# Formation energies of crystals that contain phosphorus

The formation energies of 10 crystals that contain phosphorus were calculated with PBEsol in Quantum ESPRESSO, and the results are collected in the following table. No calculation is needed for the mean atomic mass, which follows from the composition given by the formula.

\begin{tabular}{lrrr}
\hline
crystal & structure & mean atomic mass (u) & formation energy (eV/atom) \\
\hline
Mn4Cu4As3P & Amm2 & 60.8 & -0.052 \\
Ru2P3 & P6\_3/mmc & 59.0 & -0.145 \\
In5SbAs3P & R3m & 95.2 & -0.149 \\
Ga5InSb3P3 & Cm & 76.8 & -0.171 \\
In3As2P & I-4m2 & 87.5 & -0.195 \\
AlGaBP3 & Imm2 & 33.4 & -0.267 \\
Al2Ga2As3P & R3m & 56.1 & -0.401 \\
InCdPS & R3m & 72.6 & -0.411 \\
Ta5P6 & P6\_3/mcm & 99.1 & -0.622 \\
Al7GaP4N4 & P1 & 27.4 & -0.748 \\
\hline
\end{tabular}

The formation energy ranges from -0.748 eV/atom for Al7GaP4N4 to -0.052 eV/atom for Mn4Cu4As3P. The mean atomic mass shows no systematic dependence on the formation energy for these crystals. The mean formation energy is -0.472 eV/atom for the 3 crystals that contain aluminium and -0.249 eV/atom for all other crystals in the table.